I've put the density, mean nearest-neighbour distance and band gap of 11 crystals that contain barium into the table below. The figures come from LDA calculations run in GPAW. The mean atomic mass follows from the formula alone and needs no calculation of this kind.

| crystal | structure | density (g/cm³) | mean atomic mass (u) | mean nearest-neighbour distance (Å) | band gap (eV) |
|---|---|---|---|---|---|
| BaSrZnMoO6 | R-3m | 6.5 | 48.23 | 2.09 | 2.07 |
| BaCu3O4 | Cmmm | 5.7 | 49.00 | 2.00 | 0.00 |
| BaSrCuO3 | Imm2 | 6.2 | 56.08 | 2.13 | 0.00 |
| BaNbSO2 | P4/mmm | 6.1 | 58.86 | 2.29 | 0.00 |
| BaClF | half-Heusler | 4.2 | 63.93 | 2.91 | 5.81 |
| BaCu2S2 | I4/mmm | 6.1 | 65.71 | 2.51 | 0.21 |
| BaZn2As2 | Pnma | 6.4 | 83.59 | 2.61 | 0.00 |
| BaSrTe2 | P4/mmm | 5.3 | 120.04 | 3.36 | 1.34 |
| Ba3Sn2 | P4_32_12 | 5.9 | 129.88 | 3.24 | 0.50 |
| BaTe | rock salt | 5.4 | 132.47 | 3.44 | 1.30 |
| CsBa2 | P6_3/mmc | 3.3 | 135.86 | 4.38 | 0.00 |

BaSrZnMoO6 has the highest density in the table, at 6.5 g/cm³, and CsBa2 the lowest, at 3.3 g/cm³. On the whole, crystals with a larger mean nearest-neighbour distance have a lower density, though not without exceptions. BaZn2As2 has a larger mean nearest-neighbour distance than BaCu3O4 (2.61 Å against 2.00 Å), but its density, 6.4 g/cm³, is higher than that of BaCu3O4, 5.7 g/cm³. Averaged over the 4 crystals that contain oxygen, the density is 6.1 g/cm³. For the others it is 5.2 g/cm³.

Bear in mind that LDA generally gives band gaps smaller than those measured.